All values below are calculated results, not measurements: formation energy and density of 9 crystals of three elements, obtained with PBE using SIESTA.

\begin{tabular}{lrrr}
\hline
crystal & structure & formation energy (eV/atom) & density (g/cm³) \\
\hline
ZrCrMo2 & P2/m & 0.1737 & 8.6 \\
YTaW4 & F-43m & 0.0998 & 14.8 \\
Ta6SnSb & Pm-3 & -0.0234 & 14.6 \\
RuW3N4 & P3m1 & -0.1289 & 12.4 \\
Na3Au3Sb2 & R-3m & -0.3329 & 7.3 \\
Ti3NiSi4 & Pm & -0.5470 & 4.6 \\
Li7InO4 & C2/m & -1.4470 & 2.3 \\
GaIn3O6 & Cm & -1.5666 & 6.1 \\
HfMoO4 & Pc & -2.5880 & 8.4 \\
\hline
\end{tabular}

Sorting by formation energy roughly sorts by density as well, with a higher formation energy usually meaning a higher density. Compare Ti3NiSi4 with HfMoO4: formation energy −0.5470 eV/atom against −2.5880 eV/atom, so Ti3NiSi4 has the higher formation energy. Its density, 4.6 g/cm³, is still lower than the 8.4 g/cm³ of HfMoO4. A further exception is ZrCrMo2 against Ta6SnSb. ZrCrMo2 has 0.1737 eV/atom for formation energy and Ta6SnSb has −0.0234 eV/atom, so ZrCrMo2 has the higher formation energy, while the density of ZrCrMo2 (8.6 g/cm³) is lower than that of Ta6SnSb (14.6 g/cm³). Splitting the table, the 3 crystals that contain oxygen average 5.6 g/cm³ in density, against 10.4 g/cm³ for all others.

Expect slightly overestimated volumes with PBE, and correspondingly slightly underestimated densities.